We calculated the densities of states near the Fermi level of 12 crystals that contain niobium with PBEsol, using SIESTA, and collected the results in this table. The mean atomic mass column comes straight from the chemical formula, not from the calculations.

```
crystal     structure  mean atomic mass (u)  DOS within 0.2 eV of the Fermi level (states/eV per atom)
TiNbN2       I4_1/amd                 42.20                                                      0.448
NbSi2            Fddd                 49.69                                                      0.329
HfTi2NbN4        C2/m                 52.89                                                      0.374
Nb4CN3          P-3m1                 53.21                                                      0.359
TiNbSi2Ge2         C2                 57.03                                                      0.280
Nb3Si4As2        C222                 60.10                                                      0.325
ZrTaNb2N4        P3m1                 64.25                                                      0.203
Nb2C        CdI2 type                 65.94                                                      0.477
ScNbInC         P-6m2                 66.17                                                      0.381
NbCo2Ni        P4/mmm                 67.37                                                      0.867
NbGa3          I4/mmm                 75.52                                                      0.158
Nb2Au3         I4/mmm                155.34                                                      0.673
```

The highest density of states near the Fermi level in the table belongs to NbCo2Ni, at 0.867 states/eV per atom, and the lowest density of states near the Fermi level belongs to NbGa3, at 0.158 states/eV per atom. There is no clear connection between the density of states near the Fermi level and the mean atomic mass for these crystals.